# Volume per atom, formation energy, effective hole mass and effective electron mass for crystals that contain indium: calculated values

Listed below are 11 crystals that contain indium with their volume per atom, formation energy, effective hole mass and effective electron mass. All values were calculated with r2SCAN in GPAW.

| crystal | structure | volume per atom (Å³) | formation energy (eV/atom) | hole mass (mₑ) | electron mass (mₑ) |
|---|---|---|---|---|---|
| AlIn3Te4 | Cmcm | 32.85 | −0.4235 | 0.365 | 0.62 |
| InAgBr4 | P2_1/c | 29.44 | −0.9202 | 1.300 | 0.56 |
| BeIn2P2S | P-6m2 | 22.73 | −0.1717 | 0.368 | 0.38 |
| GaInS2 | I222 | 23.33 | −0.5702 | 0.535 | 0.36 |
| YSc2InN4 | P4mm | 12.58 | −1.5181 | 0.416 | 0.31 |
| LiInSe2 | Pna2_1 | 26.45 | −1.0468 | 0.665 | 0.26 |
| InI | Cmcm | 37.49 | −0.6654 | 0.271 | 0.25 |
| Al2InSbAs2 | Imm2 | 26.65 | −0.4244 | 0.180 | 0.09 |
| InAgTeS | I2_12_12_1 | 28.87 | −0.4555 | 0.234 | 0.09 |
| In6AsP5 | C222 | 26.09 | −0.3870 | 0.144 | 0.06 |
| In4As3P | I-42m | 27.64 | −0.3946 | 0.062 | 0.02 |

Where the effective electron mass is larger, the effective hole mass is mostly larger too. Against this tendency, AlIn3Te4 has a larger effective electron mass than LiInSe2 (0.62 mₑ against 0.26 mₑ) and still a smaller effective hole mass (0.365 mₑ against 0.665 mₑ). The effective electron mass ranges from 0.02 mₑ for In4As3P to 0.62 mₑ for AlIn3Te4. Calculations of this kind do not show whether all of these crystals can be made, and some of them exist only on paper.